Computed maximum zone-centre phonon frequency without LO shift and lattice parameter a of crystals with the rock-salt structure

For 11 crystals with the rock-salt structure, the table gives the maximum zone-centre phonon frequency without LO shift and lattice parameter a that Quantum ESPRESSO yields at the LDA level.

| crystal | max. phonon at Γ, no LO shift (cm⁻¹) | a (Å) |
|---|---|---|
| BaO | 107 | 5.4582 |
| VC | 586 | 4.0884 |
| ZrSb | 212 | 5.7342 |
| LiI | 171 | 5.8044 |
| SrSe | 144 | 6.1215 |
| HfB | 478 | 4.7432 |
| GaN | 261 | 4.1855 |
| LaS | 276 | 5.7687 |
| LaSe | 193 | 5.9779 |
| YS | 309 | 5.4164 |
| ScBi | 203 | 5.8689 |

The lattice parameter a ranges from 4.0884 Å for VC to 6.1215 Å for SrSe. Crystals with a higher maximum zone-centre phonon frequency without LO shift mostly have a smaller lattice parameter a.

One exception involves ScBi and BaO. The maximum zone-centre phonon frequency without LO shift of ScBi is higher (203 cm⁻¹ against 107 cm⁻¹), but its lattice parameter a is larger (5.8689 Å against 5.4582 Å). A similar exception appears for YS and GaN: the maximum zone-centre phonon frequency without LO shift of YS is higher than that of GaN (309 cm⁻¹ against 261 cm⁻¹), but the lattice parameter a of YS is larger (5.4164 Å against 4.1855 Å).